Crystals of space group R-3 compared by density, maximum zone-centre phonon frequency without LO shift, volume per atom and band gap

This table holds density, maximum zone-centre phonon frequency without LO shift, volume per atom and band gap for 10 crystals of space group R-3. The values come from LDA calculations run in the unnamed plane-wave code. As is usual for LDA, the volumes are likely slightly too small and the densities slightly too high.

```
crystal  density (g/cm³)  max. phonon at Γ, no LO shift (cm⁻¹)  volume per atom (Å³)  band gap (eV)
ScAlO3              4.10                                 706.4                   9.7           4.50
ScInO3              5.86                                 634.2                  11.8           3.39
CdTiO3              6.11                                 693.0                  11.3           3.06
TiZnO3              5.42                                 706.0                   9.9           3.06
WTeO6               7.14                                 959.1                  11.9           2.05
TeSO6               5.72                                 808.9                   9.3           1.56
TeSeO6              6.14                                 766.1                  10.2           1.18
Cr2Se3              6.48                                 273.1                  17.5           0.00
Cr2S3               4.48                                 382.8                  14.8           0.00
Cr2Te3              7.39                                 243.4                  21.9           0.00
```

- Cr2Te3 tops the table in volume per atom with 21.9 Å³, while TeSO6 comes last with 9.3 Å³.
- In most pairs, the crystal with the larger volume per atom has the lower maximum zone-centre phonon frequency without LO shift.
- An exception appears with WTeO6 (volume per atom 11.9 Å³, maximum zone-centre phonon frequency without LO shift 959.1 cm⁻¹) and TiZnO3 (volume per atom 9.9 Å³, maximum zone-centre phonon frequency without LO shift 706.0 cm⁻¹): the crystal with the larger volume per atom, WTeO6, has the higher maximum zone-centre phonon frequency without LO shift.
- A mean volume per atom of 10.6 Å³ holds for the 7 crystals that contain oxygen, compared with 18.1 Å³ for the others.
- ScInO3 and WTeO6 have nearly the same volume per atom (11.8 Å³ and 11.9 Å³) but clearly different maximum zone-centre phonon frequencies without LO shift: 634.2 cm⁻¹ and 959.1 cm⁻¹.